The table below lists the formation energy and lattice parameter a of 6 crystals of space group P6_3mc that contain carbon, all calculated with LDA in CP2K.

| crystal | formation energy (eV/atom) | a (Å) |
|---|---|---|
| YAlCO | −1.8104 | 3.393 |
| YInCO | −1.2524 | 3.554 |
| SiC | −0.2562 | 3.051 |
| Si4GeC3 | 0.0691 | 3.004 |
| Si3GeC2 | 0.2241 | 3.177 |
| SnC | 0.8254 | 3.501 |

The largest lattice parameter a in the table belongs to YInCO (3.554 Å). The smallest lattice parameter a belongs to Si4GeC3 (3.004 Å). In this table, lattice parameter a and formation energy show no clear relation to each other. The 3 crystals that contain silicon have a mean lattice parameter a of 3.077 Å. The rest average 3.483 Å.